For 9 single layers, I ran HSE06@PBE calculations in GPAW and collected the minimum direct gap and ionisation energy in the table below. The crystal structures were relaxed with rVV10 beforehand, and these calculations use those geometries.

```
crystal    minimum direct gap (eV)  ionisation energy (eV)
BN                           6.092                     6.7
GeSnI2Br2                    2.821                     6.3
AlN                          4.876                     6.2
SiP                          2.676                     6.2
MoSe2                        1.985                     5.5
GeS                          2.627                     5.4
SnS                          2.133                     5.0
MoTe2                        1.546                     5.0
SnSe                         1.429                     4.7
```

The extremes of the minimum direct gap are BN at 6.092 eV and SnSe at 1.429 eV. There is a tendency for the minimum direct gap to be larger where the ionisation energy is higher. An exception to this is GeSnI2Br2 compared with AlN. Its ionisation energy is higher (6.3 eV against 6.2 eV), and still its minimum direct gap (2.821 eV) is smaller than that of AlN (4.876 eV).